What follows is a table of 17 films with (110) faces with their ionisation energy and band gap. None of the values is measured. All were calculated at the PW91 level using GPAW 26.7.0. Before these calculations, the structures had been relaxed with a different method, PBE.

| crystal | crystal structure | film | ionisation energy (eV) | band gap (eV) |
|---|---|---|---|---|
| SiGe(110) | zinc blende | 9.9 Å, H-capped | 4.49 | 1.21 |
| SiO2(110) | rutile | 12.0 Å | 8.05 | 3.95 |
| SrF2(110) | fluorite | 10.4 Å | 6.51 | 5.37 |
| AgGaS2(110) | I-42d | 6.1 Å | 6.05 | 1.92 |
| ScPO4(110) | I4_1/amd | 4.7 Å | 7.89 | 4.03 |
| ZnSiP2(110) | I-42d | 9.6 Å | 5.63 | 1.01 |
| Zn3SO2(110) | Cmc2_1 | 15.5 Å | 6.46 | 1.55 |
| CdS(110) | zinc blende | 4.2 Å | 6.08 | 2.25 |
| Cs2PbCl6(110) | Fm-3m | 15.3 Å | 7.34 | 1.39 |
| Ga2AsP(110) | Pmc2_1 | 10.3 Å | 5.14 | 1.26 |
| SiGeO4(110) | C222_1 | 10.2 Å | 8.40 | 3.96 |
| Li2O(110) | antifluorite | 8.2 Å | 4.85 | 3.34 |
| GaN(110) | zinc blende | 4.8 Å | 5.62 | 1.22 |
| InSb(110) | zinc blende | 14.1 Å | 4.40 | 0.44 |
| In2SbP(110) | – | 8 Å, Sb at the surface | 4.33 | 0.62 |
| ZnO(110) | zinc blende | 11.5 Å | 6.07 | 1.10 |
| AlAs(110) | zinc blende | 8.1 Å | 5.41 | 1.18 |

No crystal in the table exceeds SiGeO4(110) in ionisation energy, which reaches 8.40 eV there, and none falls below In2SbP(110), at 4.33 eV. On the whole, crystals with a larger band gap also have a higher ionisation energy, though the pattern is not without exceptions.

The tendency does not always hold. For Li2O(110) the band gap is 3.34 eV, for ZnO(110) it is 1.10 eV. The ionisation energy of Li2O(110) is 4.85 eV, which is lower than the 6.07 eV of ZnO(110). Among the crystals, 6 contain oxygen. Their mean ionisation energy is 6.95 eV, whereas that of the others is 5.55 eV.